This page collects calculated formation energy, volume per atom and density for 16 crystals that contain silicon. The calculations were carried out in the unnamed plane-wave code at the PBEsol level.

```
crystal	structure	formation energy (eV/atom)	volume per atom (Å³)	density (g/cm³)
Ta3Si	P4_2/n	-0.4645	16.53	14.34
CoNiSi2	P2_1	-0.6317	10.78	6.69
MoSiGe	Fdd2	-0.3066	14.04	7.75
Pd4Ir4Si5Ge3	Pm	-0.6147	14.80	10.89
CoNi2Mo2Si4	P3m1	-0.1536	13.73	6.46
HfSi2N4	Pm	-1.1679	12.22	5.64
Cu3Si2GeP6	C2	-0.1423	17.64	3.96
Co3PtSi4	R3	-0.6142	11.46	8.77
Ni2Pt2SiGe	Cm	-0.4689	14.07	11.96
TiSi3O8	P-3m1	-2.8499	18.56	1.94
Pd4SiGe3	P2_1/m	-0.5360	15.50	8.99
FeNiSi4	R-3m	-0.4797	12.72	4.94
Zr2Ti2SiGe	Amm2	-0.7051	17.59	5.96
TiVSiGe	Cmm2	-0.4101	14.07	5.88
TiSiGe	C2/c	-0.5767	14.64	5.62
TiRu2Si	Heusler	-0.9227	13.08	8.83
```

Among the listed crystals, the volume per atom is largest for TiSi3O8, at 18.56 Å³, and smallest for CoNiSi2, at 10.78 Å³. In this table, volume per atom and density do not appear to be related in any clear way. Density is obtained as the mean atomic mass divided by the volume per atom. With the mass in u and the volume in Å³, the quotient is multiplied by 1.6605 to give g/cm³. Pd4Ir4Si5Ge3 and TiSiGe have nearly the same volume per atom (14.80 Å³ and 14.64 Å³) but clearly different density values (10.89 g/cm³ and 5.62 g/cm³).